Elastic constant C33, longitudinal speed of sound and elastic constant C11, crystals that contain silicon

Listed below are 9 crystals that contain silicon. Their elastic constant C33, longitudinal speed of sound and elastic constant C11 were calculated in UPET with PET-MAD-S 1.6+D3(BJ).

| crystal | C33 (GPa) | longitudinal speed of sound (km/s) | C11 (GPa) |
|---|---|---|---|
| CdAg2SiTe4 (I-42m) | 60 | 3.4 | 57.30 |
| Cu2HgSiS4 (I-42m) | 94 | 4.7 | 104.98 |
| HfSiSe (P4/nmm) | 101 | 4.8 | 227.95 |
| Hf3Si3N8 (R3) | 390 | 6.0 | 260.08 |
| Zn3Si2GeN6 (P31m) | 395 | 7.7 | 326.28 |
| Zr3Si3N8 (R-3m) | 470 | 8.2 | 346.60 |
| TiSi4C5 (R3m) | 475 | 10.6 | 431.23 |
| Si3Ge3N8 (R3) | 510 | 9.4 | 463.09 |
| SiGe5N8 (R-3m) | 580 | 8.9 | 543.67 |

Ranking by elastic constant C33 gives exactly the same order as ranking by elastic constant C11.